## Computed values of work function, density of states near the Fermi level, mean nearest-neighbour distance and surface energy across films that contain silicon

For 15 films that contain silicon, the work function, density of states near the Fermi level, mean nearest-neighbour distance and surface energy were calculated with PBE using VASP. The results are collected in the following table.

| crystal | crystal structure | film | work function (eV) | DOS within 0.2 eV of the Fermi level (states/eV per atom) | mean nearest-neighbour distance (Å) | surface energy (J/m²) |
|---|---|---|---|---|---|---|
| CoIrSi4(101) | P4/mmm | 9.6 Å | 5.02 | 0.509 | 2.33 | 1.206 |
| NiPtSi(110) | I-4m2 | 5.9 Å | 4.85 | 0.307 | 2.36 | 1.401 |
| WSiGe(100) | I4mm | 8.2 Å | 4.83 | 0.555 | 2.60 | 2.212 |
| NiPdSi(110) | half-Heusler | 7.8 Å | 4.77 | 0.617 | 2.35 | 1.298 |
| CoPdSi2(001) | P2_1 | 9.3 Å | 4.72 | 0.589 | 2.35 | 1.171 |
| NiSi(001) | Pnma | 14.1 Å | 4.49 | 0.421 | 2.29 | 1.881 |
| WMoSi4(100) | C2/m | 7.9 Å | 4.48 | 0.549 | 2.55 | 2.357 |
| MnSi(001) | P2_13 | 4.5 Å | 4.40 | 0.641 | 2.36 | 2.016 |
| TiSi(001) | Pnma | 5.0 Å | 4.30 | 1.267 | 2.47 | 2.370 |
| CoNiSi2(010) | Pmc2_1 | 17.5 Å | 4.17 | 0.431 | 2.26 | 2.899 |
| HfTiSi2(010) | Pmc2_1 | 5.1 Å | 4.12 | 1.099 | 2.52 | 2.321 |
| NbSiC2(11-20) | R3m | 8.0 Å | 3.98 | 0.295 | 1.91 | 1.685 |
| TaSiC2(11-20) | P6_3mc | 6.4 Å | 3.96 | 0.248 | 1.89 | 1.784 |
| ZrVSi(100) | P4/nmm | 11.1 Å | 3.89 | 0.752 | 2.59 | 2.455 |
| ZrSiGe(010) | Fdd2 | 6.8 Å | 3.56 | 0.685 | 2.64 | 1.582 |

No crystal in the table exceeds the mean nearest-neighbour distance of ZrSiGe(010), which is 2.64 Å, and none falls below that of TaSiC2(11-20), which is 1.89 Å. There is a general tendency for the mean nearest-neighbour distance to be larger in crystals with a higher density of states near the Fermi level. Not every pair follows the trend, however. TiSi(001) has a higher density of states near the Fermi level than WSiGe(100), with 1.267 states/eV per atom compared with 0.555 states/eV per atom, but its mean nearest-neighbour distance of 2.47 Å is smaller than the 2.60 Å of WSiGe(100).